# Computed electron affinity, minimum direct gap and ionisation energy for films that contain indium

Here are the electron affinity, minimum direct gap and ionisation energy I calculated for 12 films that contain indium, using LDA as implemented in GPAW. For the structures, I took the ones previously relaxed with PBEsol.

| crystal | crystal structure | film | electron affinity (eV) | minimum direct gap (eV) | ionisation energy (eV) |
|---|---|---|---|---|---|
| InP(110) | zinc blende | 4.2 Å | 3.8 | 2.0 | 5.5 |
| LiInSe2(110) | I-42d | 8.4 Å | 4.4 | 1.7 | 6.2 |
| GaInO3(100) | C2/m | 19.1 Å | 5.3 | 1.7 | 7.0 |
| Ga3InSb2AsP(010) | Cm | 8.4 Å | 4.0 | 1.2 | 4.9 |
| Al2InAs2P(100) | I-4m2 | 10.1 Å | 4.7 | 1.1 | 5.3 |
| InAlN2(110) | I-42d | 8.3 Å | 4.7 | 1.0 | 5.6 |
| In4Te3O3(010) | Cm | 8.3 Å | 4.8 | 0.8 | 5.5 |
| GaInP2(11-20) | R3m | 4.0 Å | 4.5 | 0.8 | 5.1 |
| Ga2InP3(100) | I-4m2 | 5.9 Å | 5.2 | 0.7 | 5.4 |
| In2PN(11-20) | R3m | 5.7 Å | 4.8 | 0.7 | 5.2 |
| In2SbAs(010) | Cm | 6.7 Å | 4.6 | 0.5 | 4.8 |
| VInC2(11-20) | R3m | 10.2 Å | 4.2 | 0.5 | 4.5 |

The minimum direct gap and the ionisation energy broadly go together here, so that a larger minimum direct gap usually comes with a higher ionisation energy. Ga3InSb2AsP(010) and Ga2InP3(100) go against the trend. With a minimum direct gap of 1.2 eV, Ga3InSb2AsP(010) lies above Ga2InP3(100) at 0.7 eV, while its ionisation energy is lower, at 4.9 eV against 5.4 eV.